Calculations with PBE+D3(BJ) in GPAW supply the formation energy and net spin moment per atom of 6 crystals that contain hafnium, which the following table sets side by side. The mean atomic mass does not come from the calculations. It follows directly from the chemical formula.

| crystal | structure | mean atomic mass (u) | formation energy (eV/atom) | net moment per atom (μB) |
|---|---|---|---|---|
| ZrHfV2Te8 | P2/m | 116 | -0.56 | 0.198 |
| Hf3V2Te10 | P-3m1 | 128 | -0.59 | 0.167 |
| HfVS4 | P2/m | 60 | -1.27 | 0.170 |
| Hf2VSe2S4 | Cm | 77 | -1.28 | 0.121 |
| Hf2VS6 | P-3m1 | 67 | -1.40 | 0.113 |
| HfVCl8 | P2 | 51 | -1.58 | 0.100 |

The largest net spin moment per atom belongs to ZrHfV2Te8 (0.198 μB) and the smallest to HfVCl8 (0.100 μB). Where the formation energy is higher, the net spin moment per atom tends to be larger too. Compare Hf3V2Te10 with HfVS4. The formation energy is higher for Hf3V2Te10, -0.59 eV/atom against -1.27 eV/atom, and still the net spin moment per atom of Hf3V2Te10 is smaller: 0.167 μB against 0.170 μB. The formation energy barely separates HfVS4 (-1.27 eV/atom) from Hf2VSe2S4 (-1.28 eV/atom). The net spin moment per atom does, with 0.170 μB against 0.121 μB.